Calculated elastic constant C33, volume per atom, maximum zone-centre phonon frequency without LO shift and shear modulus of crystals that contain silver

The values in this table come from SevenNet-0 calculations in SevenNet and cover the elastic constant C33, volume per atom, maximum zone-centre phonon frequency without LO shift and shear modulus of 10 crystals that contain silver.

| crystal | structure | C33 (GPa) | volume per atom (Å³) | max. phonon at Γ, no LO shift (cm⁻¹) | shear modulus (GPa) |
|---|---|---|---|---|---|
| NaAg4P2 | R-3m | 46 | 19.361 | 193 | 11.2 |
| AlAgSeO | R3m | 47 | 19.124 | 555 | 16.7 |
| YAgSO | R3m | 71 | 17.579 | 323 | 18.1 |
| InAgAu2 | I-4m2 | 111 | 19.002 | 116 | 4.4 |
| Al3CuAg | P3m1 | 114 | 16.607 | 290 | 8.1 |
| TaNbAg2O6 | R3 | 175 | 12.697 | 889 | 19.2 |
| InAg5AsO6 | P312 | 197 | 13.923 | 541 | 29.2 |
| NiAgIr2 | P4mm | 229 | 14.300 | 262 | 61.0 |
| TaNbAg2O6 | R-3 | 232 | 12.569 | 892 | 53.5 |
| AgRh2Ru | P3m1 | 285 | 15.066 | 223 | 43.4 |

Ranking the crystals by volume per atom and by elastic constant C33 gives broadly opposite orders, with a larger volume per atom usually meaning a lower elastic constant C33. The tendency does not hold between AgRh2Ru and TaNbAg2O6 (R3): the volume per atom is 15.066 Å³ for AgRh2Ru and 12.697 Å³ for TaNbAg2O6 (R3), but the elastic constant C33 is 285 GPa for AgRh2Ru and 175 GPa for TaNbAg2O6 (R3), so AgRh2Ru has the higher elastic constant C33. The largest volume per atom belongs to NaAg4P2 (19.361 Å³), the smallest to TaNbAg2O6 (R-3) (12.569 Å³).